## Crystals of space group Cm: calculated effective electron mass and band gap

The following table gives calculated effective electron mass and band gap for 9 crystals of space group Cm. The calculations used r2SCAN and were carried out in GPAW 26.7.0. Note for newcomers: the mean atomic mass column comes from the chemical formula, not from the calculations.

```
crystal,electron mass (mₑ),band gap (eV),mean atomic mass (u)
Zn3HgTeSe3,0.1,0.906,95
Al2In3As5,0.1,0.933,77
Cs4TeSe5,0.5,1.074,105
Al2Ga5InAs8,0.1,1.132,70
MgSiGeSnN4,0.6,1.355,37
LuScIn2N4,0.2,1.680,63
Ti3N2O3,0.9,1.972,27
NaLiY2S4,0.5,2.147,42
Ta2O5,2.3,3.580,63
```

The table shows a positive tendency between band gap and effective electron mass. A larger band gap mostly comes with a larger effective electron mass. A counterexample: LuScIn2N4 (band gap 1.680 eV, effective electron mass 0.2 mₑ) and Cs4TeSe5 (band gap 1.074 eV, effective electron mass 0.5 mₑ). The band gap of LuScIn2N4 is larger, yet its effective electron mass is smaller. Of the crystals listed, Ta2O5 has the largest band gap (3.580 eV) and Zn3HgTeSe3 has the smallest band gap (0.906 eV).

The calculations cover structures regardless of whether they can be made. Some of these crystals exist only on paper.